Table of maximum atomic spin moment and maximum gap near the Fermi level for point defects in crystals that contain silicon

Below are the maximum atomic spin moment and maximum gap near the Fermi level of 9 point defects in crystals that contain silicon. They were calculated, not measured. The method was LDA, and the program was SIESTA.

```
crystal    crystal structure                                      defect  max. spin moment of an atom (μB)  max. gap near the Fermi level (eV)
SiO2                P4_32_12                Si vacancy, cell of 23 atoms                             0.905                                 4.0
SiGeN2O                   Cc                                    16.7% Al                             0.151                                 3.9
MgSiO3                   R-3                  Au-doped, cell of 70 atoms                             0.486                                 3.6
Na2SiO3               Cmc2_1                   N-doped, cell of 36 atoms                             0.514                                 3.2
Si5GeN8                  I-4  Si vacancy (site 1 of 2), cell of 27 atoms                             0.506                                 2.8
TaAlSi2O8              I-4m2  Si vacancy (site 2 of 2), cell of 23 atoms                             0.934                                 2.8
Si3GeO8                   C2  Si vacancy (site 2 of 2), cell of 23 atoms                             0.910                                 2.7
MgZnSi2O6                 R3                  Sb-doped, cell of 40 atoms                             0.252                                 2.7
Si3N4                  I-43d                 N vacancy, cell of 27 atoms                             0.188                                 1.8
```

No clear tendency links the maximum atomic spin moment to the maximum gap near the Fermi level here. The Si vacancy in SiO2 and the Si vacancy in Si3GeO8 are close in maximum atomic spin moment, with 0.905 μB and 0.910 μB. They are far apart in maximum gap near the Fermi level, with 4.0 eV and 2.7 eV.